The table lists the defect formation energy, maximum shift of a host atom, density of states near the Fermi level and outward shift of the neighbours of 12 point defects in crystals that contain nickel, all calculated with LDA in VASP.

```
crystal,crystal structure,defect,defect formation energy (eV),max. shift of a host atom (Å),DOS within 0.4 eV of the Fermi level (states/eV per atom),mean outward shift of neighbours (Å)
Ni,fcc,"Ni vacancy, cell of 26 atoms",1.77,0.0,1.58,-0.028
Fe2Ni,I4/mmm,"Fe vacancy, −0.5% biaxial strain in the (001) plane, cell of 26 atoms",2.07,0.1,1.34,-0.032
FeNi3Pt4,P-4m2,"Fe-on-Ni antisite (next to 4 Ni and 8 Pt), cell of 32 atoms",-0.15,0.0,1.29,-0.004
Fe3Co2Ni,P4/mmm,"Co vacancy, cell of 23 atoms",1.56,0.2,1.15,-0.055
TiCoNi2Si2,Pmc2_1,"Co vacancy, cell of 23 atoms",1.68,0.1,0.76,-0.002
La2NiSi3,P-6m2,"Ni vacancy, cell of 23 atoms",1.30,0.2,0.60,0.215
Ti2NiRuSi2,R-3m,"Ru-on-Si antisite, cell of 24 atoms",1.13,0.2,0.57,-0.025
Co2NiSi6,P-3m1,"Si vacancy (next to 1 Co and 3 Ni), cell of 35 atoms",2.35,0.1,0.31,-0.016
Li6FeNiN4,I222,"Li vacancy (next to 4 N), cell of 23 atoms",1.20,0.3,0.30,0.076
Al6NiRu,P-6m2,"Ni-on-Al antisite (next to 7 Al, 1 Ni and 3 Ru), cell of 32 atoms",-1.04,0.3,0.25,-0.096
Co3NiSi8,I4/mmm,"Co vacancy (site 1 of 2), cell of 23 atoms",2.90,0.1,0.25,-0.054
NiPtSi2,P4mm,"Si vacancy (next to 2 Ni, 4 Pt and 4 Si), cell of 31 atoms",0.67,0.2,0.19,-0.050
```

Of all entries, the Ni vacancy in La2NiSi3 shows the largest outward shift of the neighbours (0.215 Å), while the Ni-on-Al antisite in Al6NiRu shows the smallest outward shift of the neighbours (-0.096 Å). Here the outward shift of the neighbours gives no clear guide to the density of states near the Fermi level. Compare the Co vacancy in Fe3Co2Ni and the Co vacancy in Co3NiSi8. Their outward shift of the neighbours nearly matches (-0.055 Å, -0.054 Å), while the density of states near the Fermi level clearly differs (1.15 states/eV per atom, 0.25 states/eV per atom). All defects here carry no charge. We compute their energies for atoms exchanged with the pure elements.